Calculated shear modulus, formation energy and bulk modulus of crystals of space group Cmcm

Listed here are 16 crystals of space group Cmcm together with their shear modulus, formation energy and bulk modulus, each value having been calculated at the PET-OMat-S level in UPET.

```
crystal     shear modulus (GPa)  formation energy (eV/atom)  bulk modulus (GPa)
V3AsP2                   102.21                       -0.70               152.4
CeFeNiSi                  34.25                       -0.57               119.6
ScZnNi                    45.90                       -0.48               103.7
Na2PdAs2                  10.06                       -0.42                24.8
LaCrGe2                   21.87                       -0.42                76.7
ScRe2SiC                  58.30                       -0.35               208.0
ScZnCu                    37.70                       -0.31                89.1
FeNiSi                    62.60                       -0.29               185.2
NaPdSi2                   16.76                       -0.23                64.0
CuAgAu2Sn2                19.88                       -0.10                85.5
WSiGe                    136.99                       -0.10               188.4
CaSi6                     40.89                       -0.05                70.7
Na9Ga4                     5.96                       -0.01                15.2
Fe2Ni                     52.19                        0.01               154.5
MnFe2Co                  140.87                        0.01               132.3
CoRh                      93.31                        0.05               167.5
```

A higher shear modulus is usually accompanied by a higher bulk modulus in this table. An exception is MnFe2Co compared with ScRe2SiC. Its shear modulus is higher: 140.87 GPa versus 58.30 GPa. Its bulk modulus is lower: 132.3 GPa versus 208.0 GPa. The 3 crystals that contain sodium have a mean shear modulus of 10.93 GPa, compared with 65.15 GPa for the others. Among the crystals in the table, MnFe2Co has the highest shear modulus, at 140.87 GPa, while Na9Ga4 has the lowest, at 5.96 GPa.